The table lists 6 crystals of space group R-3m that contain nickel with their lattice parameter a and Fermi velocity. All values were calculated with LDA in Quantum ESPRESSO.

\begin{tabular}{lrr}
\hline
crystal & a (Å) & mean Fermi velocity (×10⁵ m/s) \\
\hline
NiPd & 2.6315 & 3.0 \\
MnNi & 2.3986 & 2.9 \\
AlNi & 2.6732 & 6.7 \\
NiCu & 2.4412 & 3.7 \\
FeNi & 2.4304 & 3.4 \\
NiRu & 2.5695 & 3.9 \\
\hline
\end{tabular}

The Fermi velocity and the lattice parameter a tend to rise together. A higher Fermi velocity usually comes with a larger lattice parameter a. Among the departures from this tendency is NiCu. Its Fermi velocity of 3.7 ×10⁵ m/s exceeds the 3.0 ×10⁵ m/s of NiPd, whereas its lattice parameter a (2.4412 Å) is smaller than the 2.6315 Å found for NiPd. AlNi has the largest lattice parameter a in the table, 2.6732 Å. MnNi has the smallest, 2.3986 Å.